**Computed minimum optical phonon frequency, longitudinal speed of sound and Poisson's ratio of crystals that contain aluminium**

The table lists minimum optical phonon frequency, longitudinal speed of sound and Poisson's ratio for 8 crystals that contain aluminium, calculated at the MACE-MPA-0 level with MACE 0.3.16.

| crystal | structure | min. optical phonon at Γ (cm⁻¹) | longitudinal speed of sound (km/s) | Poisson's ratio |
|---|---|---|---|---|
| Al6Cu5Ir | Pmmm | 69.8 | 5.128 | 0.3824 |
| AlCu2Mo | P4/mmm | 125.5 | 5.697 | 0.3566 |
| LaAl2GaO6 | R3 | 112.4 | 7.187 | 0.3073 |
| AlGaIn2Sb4 | R3m | 30.8 | 3.728 | 0.2991 |
| AlWS4 | Cmmm | -106.5 | 4.477 | 0.2852 |
| TiAl3N4 | Pm | 175.4 | 8.927 | 0.2842 |
| Al3NiCuRu3 | Amm2 | 90.3 | 6.202 | 0.2752 |
| AlGa4N5 | I-4 | 176.9 | 7.286 | 0.2385 |

Crystals with a higher minimum optical phonon frequency mostly have a higher longitudinal speed of sound as well, though not without exception. AlCu2Mo and LaAl2GaO6 go against this tendency: AlCu2Mo has the higher minimum optical phonon frequency (125.5 cm⁻¹ against 112.4 cm⁻¹), yet its longitudinal speed of sound is lower (5.697 km/s against 7.187 km/s). AlGa4N5 has the highest minimum optical phonon frequency in the table (176.9 cm⁻¹), and AlWS4 has the lowest minimum optical phonon frequency (-106.5 cm⁻¹).

Phonon frequencies below zero in this table are imaginary frequencies. Their presence means the structure is not stable in this form.